We consider 7 crystals of space group Fm-3m that contain oxygen. Their density and lattice parameter a were computed in VASP at the optB86b-vdW level and are listed below.

\begin{tabular}{lrr}
\hline
crystal & density (g/cm³) & a (Å) \\
\hline
Ba2RuBO6 & 7.07 & 7.684 \\
Ba2AlRuO6 & 6.73 & 7.896 \\
Ba2TlRuO6 & 7.71 & 8.351 \\
Ba2TiRuO6 & 6.69 & 8.019 \\
Ba2RuSnO6 & 7.13 & 8.194 \\
Ba2ZrSnO6 & 6.64 & 8.343 \\
Ba2TiSnO6 & 6.62 & 8.139 \\
\hline
\end{tabular}

The lattice parameter a reaches its maximum for Ba2TlRuO6 and its minimum for Ba2RuBO6. The two values are 8.351 Å and 7.684 Å. Here the lattice parameter a does not follow the density in any clear way.